Below are 10 single layers with their minimum direct gap, electron affinity and ionisation energy, each calculated in VASP using r2SCAN+rVV10. The geometries are those relaxed beforehand with rVV10.

```
crystal	minimum direct gap (eV)	electron affinity (eV)	ionisation energy (eV)
MoTe2	1.104	3.94	5.0
WSe2	1.607	3.72	5.3
In2SiS3	2.624	2.74	5.4
PtGeSe2S2	1.550	4.94	6.3
GaAsP2Se6	1.323	4.30	5.4
PbAs2Te2Se2	1.111	4.44	5.3
HfIn2Se3	0.785	3.69	4.4
WTe2	1.103	3.75	4.9
SnSb2Te4	0.874	4.31	5.1
GeSe	1.402	3.44	4.8
```

Crystals with a higher ionisation energy tend to have a larger minimum direct gap as well. Not every pair follows the rule. The ionisation energy of SnSb2Te4 is higher than that of GeSe, 5.1 eV against 4.8 eV, yet its minimum direct gap, 0.874 eV, is smaller than that of GeSe, 1.402 eV.